## A look at the shear modulus and mean nearest-neighbour distance of crystals of two elements

Using the unnamed code and PBE, I worked out the shear modulus and mean nearest-neighbour distance of 16 crystals of two elements. The results are gathered in the table.

```
crystal           shear modulus (GPa)  mean nearest-neighbour distance (Å)
FeS2 (Pa-3)                       137                               2.2156
Li7Ge2 (Cmmm)                      27                               2.6034
MnAl (P4/mmm)                      84                               2.6157
Mg3Sn (Cmmm)                       20                               3.1704
Bi5Sb3 (R3m)                       16                               3.0366
ScAl (CsCl type)                   40                               2.9277
Si2Pb (P3m1)                       31                               2.5302
TiO2 (P2_1/c)                      78                               1.9072
Ge3C5 (P-43m)                     176                               1.7827
SnSe (rock salt)                   29                               3.0310
HfO2 (P4_2/nmc)                    40                               2.0695
MoO3 (P6/mmm)                     102                               1.9095
LaAs (NiAs type)                   33                               3.1345
NaBi (P4/mmm)                      15                               3.4444
ScP (rock salt)                    64                               2.6562
ZrAl3 (I4/mmm)                     84                               2.8385
```

Crystals with a higher shear modulus mostly turn out to have a smaller mean nearest-neighbour distance. MnAl and HfO2 break the pattern. With 84 GPa, MnAl has the higher shear modulus (against 40 GPa for HfO2), while its mean nearest-neighbour distance of 2.6157 Å is larger than the 2.0695 Å of HfO2.